### Crystals of space group R3c: computed elastic constant C11 and minimum optical phonon frequency

The table lists 16 crystals of space group R3c. For each, it gives the elastic constant C11 and minimum optical phonon frequency. The values were calculated with PBEsol in the unnamed code.

| crystal | C11 (GPa) | min. optical phonon at Γ (cm⁻¹) |
|---|---|---|
| MgSiO3 | 471 | 268.4 |
| ScAlO3 | 383 | 235.9 |
| TiAlO3 | 372 | 204.8 |
| AlGaO3 | 426 | 189.2 |
| MgHfO3 | 300 | 155.4 |
| LiNbO3 | 199 | 147.9 |
| AlInO3 | 375 | 144.3 |
| ScInO3 | 295 | 139.3 |
| LiTaO3 | 231 | 138.1 |
| MgPbO3 | 235 | 129.1 |
| ZnSnO3 | 314 | 108.8 |
| CdTiO3 | 298 | 93.5 |
| ZrCdO3 | 295 | 86.0 |
| NaTaO3 | 259 | 65.3 |
| TaAgS3 | 126 | 51.7 |
| InBiS3 | 91 | 51.1 |

MgSiO3 had the highest minimum optical phonon frequency in the table, 268.4 cm⁻¹. InBiS3 had the lowest, 51.1 cm⁻¹. A higher minimum optical phonon frequency generally went with a higher elastic constant C11. This was a tendency, not a strict rule.

An exception appeared with LiNbO3. Its minimum optical phonon frequency of 147.9 cm⁻¹ exceeded the 93.5 cm⁻¹ of CdTiO3. Its elastic constant C11 of 199 GPa was nonetheless lower than that of CdTiO3, which was 298 GPa. The 4 crystals that contain aluminium had a mean minimum optical phonon frequency of 193.6 cm⁻¹. The others averaged 119.5 cm⁻¹.